Computed band gap, effective electron mass and effective hole mass across crystals that contain carbon

Below are 7 crystals that contain carbon. For each, the table gives band gap, effective electron mass and effective hole mass, calculated with PW91 in FLEUR. The geometry was not relaxed here. That step used PBEsol beforehand.

| crystal | structure | band gap (eV) | electron mass (mₑ) | hole mass (mₑ) |
|---|---|---|---|---|
| SnC | zinc blende | 0.78 | 0.078 | 0.175 |
| SnC | P6_3mc | 0.88 | 0.088 | 0.219 |
| ZrSiC2 | P6_3mc | 0.70 | 0.221 | 0.221 |
| HfSiC2 | P6_3mc | 1.06 | 0.315 | 0.393 |
| SiC | zinc blende | 1.40 | 0.295 | 0.501 |
| MgAl2C2 | P-3m1 | 1.76 | 0.363 | 0.617 |
| TiSiC2 | P6_3mc | 1.00 | 0.365 | 0.675 |

TiSiC2 has the largest effective electron mass in the table, at 0.365 mₑ. SnC (zinc blende) has the smallest effective electron mass, at 0.078 mₑ. Crystals with a larger effective electron mass mostly have a larger effective hole mass as well. The trend is not strict. HfSiC2 goes against this. Its effective electron mass is larger than that of SiC, 0.315 mₑ against 0.295 mₑ. Yet its effective hole mass is smaller: 0.393 mₑ against 0.501 mₑ. Replace one element by the next one down its group: TiSiC2 0.365 mₑ, ZrSiC2 0.221 mₑ, HfSiC2 0.315 mₑ. The effective electron mass follows no single direction. Group the crystals by whether they contain silicon. There are 4 that do, with a mean effective electron mass of 0.299 mₑ. The others have a mean of 0.176 mₑ.